# Summary of band gaps for crystals that contain scandium

For 13 crystals that contain scandium we calculated the band gaps with HSE06 in PySCF 2.15.1. The values are set out in the following table. All structures were first relaxed at the PBEsol level. The mean atomic mass column comes from the formula alone and involves no calculation.

```
crystal        structure  band gap (eV)  mean atomic mass (u)
Ca2Sc2As2C         P-6m2           0.16                    47
ScPdSb      half-Heusler           0.50                    91
ScInN2              P3m1           2.37                    47
ScInN2            P4/mmm           1.33                    47
ScAlN2             P-4m2           3.32                    25
ScGaAs2             P3m1           1.39                    66
YScAl2N4            Pmm2           1.75                    30
Sc3AlN4            P-43m           3.76                    27
ScNiSb      half-Heusler           0.43                    75
ScAl2GaN4          P-42m           4.26                    28
Sc2ZnSnN4             Pm           1.93                    41
YScAlInN4           Pmm2           2.38                    41
ScBN2               P3m1           3.11                    21
```

A higher mean atomic mass tends to go with a smaller band gap, although not in every case. This does not hold for every pair. ScAl2GaN4 has the higher mean atomic mass (28 u against 21 u for ScBN2), yet its band gap is larger: 4.26 eV against 3.11 eV. Averaged over the 9 crystals that contain nitrogen, the band gap is 2.69 eV. For the others the mean is 0.62 eV.